Crystals of space group Pm that contain lanthanum: volume per atom, lattice parameter b, density and band gap

The table lists volume per atom, lattice parameter b, density and band gap for 12 crystals of space group Pm that contain lanthanum, calculated with PBEsol in Quantum ESPRESSO 7.5.

| crystal | volume per atom (Å³) | b (Å) | density (g/cm³) | band gap (eV) |
|---|---|---|---|---|
| LaYH2O4 | 11.923 | 3.75 | 5.12 | 3.9 |
| KLaHfTiO6 | 12.837 | 3.98 | 6.47 | 2.3 |
| LaScAlBiO6 | 13.111 | 3.50 | 6.53 | 1.9 |
| LaScTiBiO6 | 14.022 | 3.51 | 6.36 | 0.0 |
| LaScInBiO6 | 14.614 | 3.53 | 6.86 | 2.0 |
| LaYScBiO6 | 15.105 | 3.57 | 6.35 | 2.0 |
| La4HN3F2 | 16.906 | 3.96 | 6.25 | 1.3 |
| NaLaZn2Cd2P4 | 20.836 | 4.16 | 5.11 | 0.7 |
| La8Se3S3N4 | 24.421 | 4.05 | 5.67 | 0.9 |
| Sr6CaLa7 | 40.594 | 3.81 | 4.49 | 0.0 |
| Sr6Ca3La5 | 42.033 | 3.83 | 3.78 | 0.0 |
| Sr6Ca5La3 | 43.465 | 3.89 | 3.12 | 0.0 |

Density ranges from 3.12 g/cm³ for Sr6Ca5La3 to 6.86 g/cm³ for LaScInBiO6. The volume per atom is mostly smaller where the density is higher. LaScInBiO6 and LaYH2O4 break the pattern. The density of LaScInBiO6 is higher (6.86 g/cm³ against 5.12 g/cm³), but its volume per atom is larger (14.614 Å³ against 11.923 Å³). LaScInBiO6 is denser than LaYH2O4 despite its larger volume per atom, because its atoms are heavier on average: 60.37 u against 36.73 u. Density is the mean atomic mass divided by the volume per atom, so the heavier atoms outweigh the extra room. Mean density: 3.80 g/cm³ for the 3 crystals that contain calcium, 6.08 g/cm³ for the rest.